### Computed values of mean nearest-neighbour distance, shear modulus, elastic constant C33 and elastic constant C13 for crystals of space group I-42m

Every value in the table below is a calculated one: UPET was used with PET-OMat-S to obtain the mean nearest-neighbour distance, shear modulus, elastic constant C33 and elastic constant C13 of 13 crystals of space group I-42m.

| crystal | mean nearest-neighbour distance (Å) | shear modulus (GPa) | C33 (GPa) | C13 (GPa) |
|---|---|---|---|---|
| Ga2FeSe4 | 2.44 | 20.49 | 51.99 | 26.5 |
| Na3BiO4 | 2.16 | 15.91 | 52.94 | 35.0 |
| LiGa2CuTe4 | 2.63 | 18.35 | 53.96 | 28.3 |
| Li2Cu2SnS4 | 2.42 | 18.57 | 56.17 | 35.3 |
| Li2Cu2WS4 | 2.35 | 23.27 | 74.10 | 34.9 |
| Mg2InCuS4 | 2.39 | 22.37 | 76.68 | 50.6 |
| Mg2AlCuS4 | 2.33 | 25.78 | 90.07 | 54.4 |
| Zn2InCuS4 | 2.35 | 29.88 | 91.53 | 55.6 |
| Mg3BeO4 | 1.81 | 70.75 | 171.89 | 103.9 |
| Co4PtRuSi6 | 2.33 | 35.02 | 210.71 | 162.9 |
| HfZnGa2N4 | 2.00 | 65.85 | 231.17 | 124.1 |
| Nb3P | 2.59 | 68.34 | 311.69 | 142.7 |
| Zr2HfSiO8 | 1.90 | 48.30 | 323.12 | 123.7 |

The elastic constant C13 is highest for Co4PtRuSi6 (162.9 GPa) and lowest for Ga2FeSe4 (26.5 GPa). A higher elastic constant C13 and a higher elastic constant C33 tend to go together in these crystals, even if not every crystal fits the pattern. Look at Co4PtRuSi6 and Zr2HfSiO8 to see that the rule is not strict: Co4PtRuSi6 has a higher elastic constant C13 (162.9 GPa against 123.7 GPa), but a lower elastic constant C33 (210.71 GPa against 323.12 GPa). The mean elastic constant C13 is 43.2 GPa for the 6 crystals that contain copper and 102.7 GPa for all other crystals in the table.

These results do not show that every crystal listed can be made. Some of them have so far existed only on paper.